# Calculated Poisson's ratio and volume per atom for crystals of two elements

Using UPET at the PET-MAD-S 1.6 level, we computed the Poisson's ratio and volume per atom of 9 crystals of two elements. The table collects these results.

| crystal | structure | Poisson's ratio | volume per atom (Å³) |
|---|---|---|---|
| Si7C | I-42m | 0.23 | 17.128 |
| Si11Ge | Cm | 0.24 | 20.365 |
| MoO3 | ReO3 type | 0.28 | 13.626 |
| CdSe | rock salt | 0.29 | 22.924 |
| InP | zinc blende | 0.30 | 25.722 |
| WMo | CsCl type | 0.31 | 15.906 |
| Nb2F | Fmmm | 0.32 | 15.926 |
| AuPd | P4/mmm | 0.38 | 16.318 |
| CuSn | NiAs type | 0.46 | 18.760 |

In this table the Poisson's ratio and the volume per atom show no clear relation to each other. No crystal in the table exceeds InP in volume per atom (25.722 Å³), and none falls below MoO3 (13.626 Å³).